Calculated effective hole mass, elastic constant C33 and elastic constant C12 for 10 crystals that contain tellurium (PBEsol+D3, SIESTA 5.4.2). Mean atomic mass comes straight from the formula, not from the calculations.

```
crystal	hole mass (mₑ)	mean atomic mass (u)	C33 (GPa)	C12 (GPa)
ZnCdTe2 (P3m1)	0.2	108.25	89	42.1
Mg2HgTe2Se (I-4m2)	0.3	97.23	42	34.4
ZnTe (wurtzite)	0.2	96.49	101	49.1
Cd5TeSe2S2 (I-4m2)	0.2	91.17	69	47.9
Zn2TeSe (P3m1)	0.2	84.33	109	46.1
Zn3Te2S (I-4m2)	0.2	80.57	92	44.0
Al2TeSe (R3m)	0.3	65.13	42	22.3
Zn4TeS3 (P3m1)	0.3	60.66	144	59.8
Mg3Te2S (I-4m2)	0.5	60.03	49	34.8
Mg4TeS3 (P3m1)	0.5	40.12	75	45.5
```

Averaged over the 5 crystals that contain zinc, the elastic constant C33 is 107 GPa. The remaining crystals average 55 GPa. There is a general tendency here for a higher elastic constant C12 to go with a higher elastic constant C33. Cd5TeSe2S2 goes against this: its elastic constant C12 is higher than that of Zn3Te2S (47.9 GPa against 44.0 GPa), yet its elastic constant C33 of 69 GPa is lower than the 92 GPa of Zn3Te2S.